# Maximum shift of a host atom, outward shift of the neighbours, maximum gap near the Fermi level and defect formation energy across a set of point defects in crystals that contain sulfur

Here we look at 8 point defects in crystals that contain sulfur. For each one, the maximum shift of a host atom, outward shift of the neighbours, maximum gap near the Fermi level and defect formation energy were computed with PBE+D3(BJ), using VASP, and the results are collected in the table.

| crystal | crystal structure | defect | max. shift of a host atom (Å) | mean outward shift of neighbours (Å) | max. gap near the Fermi level (eV) | defect formation energy (eV) |
|---|---|---|---|---|---|---|
| W4MoSe5S5 | Cm | S-on-Se antisite (site 4 of 5), cell of 30 atoms | 0.046 | -0.01 | 0.873 | -0.59 |
| GaInS2 | R3m | Ga-on-In antisite, cell of 28 atoms | 0.170 | -0.16 | 0.979 | -0.41 |
| W2Mo2SeS7 | Pm | W-on-Mo antisite (next to 5 S and 1 Se), cell of 24 atoms | 0.006 | 0.00 | 0.793 | 0.23 |
| WMoSe2S2 | P-6m2 | S vacancy, cell of 23 atoms | 0.045 | -0.04 | 0.281 | 3.71 |
| Bi2Sb2Te3S3 | R3m | S vacancy (site 3 of 3), cell of 29 atoms | 0.153 | -0.15 | 0.285 | 1.85 |
| WMo3Se2S6 | P3m1 | S vacancy (site 5 of 6), cell of 35 atoms | 0.074 | 0.00 | 0.336 | 3.32 |
| Sb2S3 | R-3m | S vacancy (3-fold site), −0.5% biaxial strain in the (0001) plane, cell of 34 atoms | 0.146 | -0.13 | 0.396 | 0.91 |
| Be3CS | P3m1 | Be vacancy (6-fold site), −1.2% biaxial strain in the (0001) plane, cell of 34 atoms | 1.267 | -0.06 | 1.483 | 2.09 |

A crystal with a larger maximum shift of a host atom will, more often than not, have a smaller outward shift of the neighbours. Not every pair follows this rule. The S vacancy in WMo3Se2S6 has a larger maximum shift of a host atom than the S vacancy in WMoSe2S2 (0.074 Å against 0.045 Å), yet its outward shift of the neighbours is larger: 0.00 Å against -0.04 Å.

The largest maximum shift of a host atom belongs to the Be vacancy in Be3CS (1.267 Å), the smallest to the W-on-Mo antisite in W2Mo2SeS7 (0.006 Å). Splitting the table helps here. Crystals that contain selenium, 4 in all, average 0.043 Å in maximum shift of a host atom, and the rest average 0.434 Å. We treat the defects as neutral, and their energies are given for atoms exchanged with the pure elements.